### Crystals of space group I-4 that contain sulfur compared by effective hole mass and volume per atom

The effective hole mass and volume per atom listed here for 17 crystals of space group I-4 that contain sulfur are calculated values (r2SCAN, VASP). Whether each of these crystals can actually be made is not settled by such calculations, and some are purely hypothetical.

| crystal | hole mass (mₑ) | volume per atom (Å³) |
|---|---|---|
| SiGeS4 | 1.21 | 23.201 |
| Li2GaInS4 | 0.71 | 21.327 |
| GeCS4 | 0.52 | 19.801 |
| K2GaInS4 | 0.82 | 27.043 |
| Ga2HgS4 | 0.47 | 22.867 |
| Ga2CdS4 | 0.53 | 22.814 |
| GeSnS4 | 0.67 | 26.481 |
| CuAgHgSiS4 | 0.44 | 20.689 |
| ZnGa2S4 | 0.49 | 20.897 |
| Cu2ZnSnS4 | 0.32 | 19.820 |
| ZnIn2S4 | 0.49 | 24.164 |
| Ga4SeC2S | 0.30 | 16.427 |
| AlGaAg2S4 | 0.76 | 21.320 |
| MgCd4S5 | 0.44 | 24.874 |
| LiSiBS4 | 0.61 | 18.284 |
| MgHg4S5 | 0.21 | 25.368 |
| ZnAlGaS4 | 0.56 | 20.855 |

The volume per atom ranges from 16.427 Å³ for Ga4SeC2S to 27.043 Å³ for K2GaInS4. Here the effective hole mass gives no clear indication of the volume per atom.